Crystals that contain sulfur: calculated Fermi velocities

For 6 crystals that contain sulfur, we calculated the Fermi velocities with r2SCAN+rVV10, using VASP 6.6.1. The results are collected in the table below. Relaxation of the crystal structures had been carried out earlier, with PBE. The mean atomic mass in the table is not a result of the calculations but follows directly from the formula.

| crystal | structure | mean Fermi velocity (×10⁵ m/s) | mean atomic mass (u) |
|---|---|---|---|
| In2TeS | R-3m | 6.8 | 97.3 |
| YS | rock salt | 8.9 | 60.5 |
| Eu2SeS | R-3m | 1.5 | 103.7 |
| Ga2TeS | R-3m | 8.2 | 74.8 |
| Ni2SeS | P-6m2 | 3.7 | 57.1 |
| TiS | WC type | 2.5 | 40.0 |

The values of the Fermi velocity span a range between Eu2SeS, at 1.5 ×10⁵ m/s, and YS, at 8.9 ×10⁵ m/s. No systematic connection between the mean atomic mass and the Fermi velocity is apparent in these results.